I ran LDA calculations in VASP for 16 crystals of four elements, and the table collects their elastic constant C12 and minimum direct gap.

| crystal | structure | C12 (GPa) | minimum direct gap (eV) |
|---|---|---|---|
| Al2Ga2InAs5 | R3m | 44 | 0.2 |
| NaVSeS | P-6m2 | 47 | 0.2 |
| AlCuSeS | R3m | 70 | 0.3 |
| AlBAsN | R3m | 78 | 0.7 |
| ZrHfNi2Sn2 | R3m | 88 | 0.9 |
| Al3Ga3As5P | P3m1 | 48 | 1.0 |
| Mg2GaAgTe4 | I-42m | 40 | 1.2 |
| Al2GaInN4 | P3m1 | 125 | 1.4 |
| AlB3As2P2 | R3m | 55 | 1.4 |
| YScInN3 | P3m1 | 121 | 1.9 |
| Mg2SiSnN4 | I-4 | 112 | 2.6 |
| Na2TaNbO6 | R3 | 87 | 2.7 |
| ScGaIn2O6 | R3 | 172 | 2.7 |
| La2ScAlO6 | P4/mmm | 104 | 2.8 |
| BaCaHf2O6 | P4/mmm | 90 | 3.8 |
| MgZnSi2O6 | R3 | 165 | 5.0 |

As a rule, the higher the elastic constant C12, the larger the minimum direct gap, although the trend is not strict. One exception is AlCuSeS: its elastic constant C12 is higher than that of Mg2GaAgTe4 (70 GPa against 40 GPa), yet its minimum direct gap is smaller (0.3 eV against 1.2 eV). Al2GaInN4 and Na2TaNbO6 likewise do not fit. Of the two, Al2GaInN4 has the higher elastic constant C12, 125 GPa as opposed to 87 GPa, yet I get a minimum direct gap of 1.4 eV for Al2GaInN4, which is smaller than the 2.7 eV of Na2TaNbO6. For the crystals that contain scandium, 3 in all, the elastic constant C12 averages 132 GPa. For the remaining ones it averages 81 GPa.